### Maximum zone-centre phonon frequency without LO shift, volume per atom, density and minimum optical phonon frequency of crystals of four elements

This table gives 15 crystals of four elements with their maximum zone-centre phonon frequency without LO shift, volume per atom, density and minimum optical phonon frequency, calculated in CP2K with LDA.

| crystal | structure | max. phonon at Γ, no LO shift (cm⁻¹) | volume per atom (Å³) | density (g/cm³) | min. optical phonon at Γ (cm⁻¹) |
|---|---|---|---|---|---|
| Ga2Cu2Se3S | C2 | 334.4 | 20.2 | 5.49 | 69.7 |
| AlInAsP | R3m | 385.2 | 23.6 | 4.36 | 68.4 |
| RbKIBr | R3m | 133.9 | 38.7 | 3.55 | 66.4 |
| ZnGaCuSe3 | Cm | 267.2 | 21.4 | 5.64 | 59.9 |
| AlBSbAs | P3m1 | 558.1 | 20.1 | 4.85 | 58.8 |
| Si3Ge6SnPb2 | P31m | 353.7 | 24.3 | 5.99 | 46.1 |
| AlGa2Sb2As | P3m1 | 361.2 | 26.1 | 5.14 | 42.6 |
| SnPbSeS | P3m1 | 212.0 | 26.3 | 6.91 | 40.9 |
| Bi2Sb2Te5Se | Pm | 162.1 | 31.4 | 7.29 | 39.4 |
| ZnCdTeSe | R3m | 217.9 | 27.4 | 5.82 | 38.9 |
| AlIn2Sb2N | I-4m2 | 370.1 | 24.8 | 5.74 | 35.3 |
| CuBiAsCl | P3m1 | 271.3 | 25.9 | 6.14 | 31.9 |
| ZnHgTeS | Pmm2 | 255.4 | 25.8 | 6.86 | 30.6 |
| In4SbAs2P | P3m1 | 308.0 | 28.4 | 5.57 | 30.1 |
| AlGa2AsN4 | P-4m2 | 687.9 | 11.9 | 5.19 | −171.8 |

AlGa2AsN4 has the highest maximum zone-centre phonon frequency without LO shift at 687.9 cm⁻¹. RbKIBr has the lowest maximum zone-centre phonon frequency without LO shift at 133.9 cm⁻¹. Maximum zone-centre phonon frequency without LO shift tends to be lower where volume per atom is larger. One exception: the volume per atom of AlGa2Sb2As is larger than that of ZnGaCuSe3, 26.1 Å³ against 21.4 Å³, yet its maximum zone-centre phonon frequency without LO shift, 361.2 cm⁻¹, is higher than 267.2 cm⁻¹. Ga2Cu2Se3S and AlBSbAs have nearly equal volume per atom (20.2 Å³, 20.1 Å³) but clearly different maximum zone-centre phonon frequency without LO shift (334.4 cm⁻¹, 558.1 cm⁻¹).

The negative values are imaginary phonon frequencies. They indicate that the structure is not stable in this form.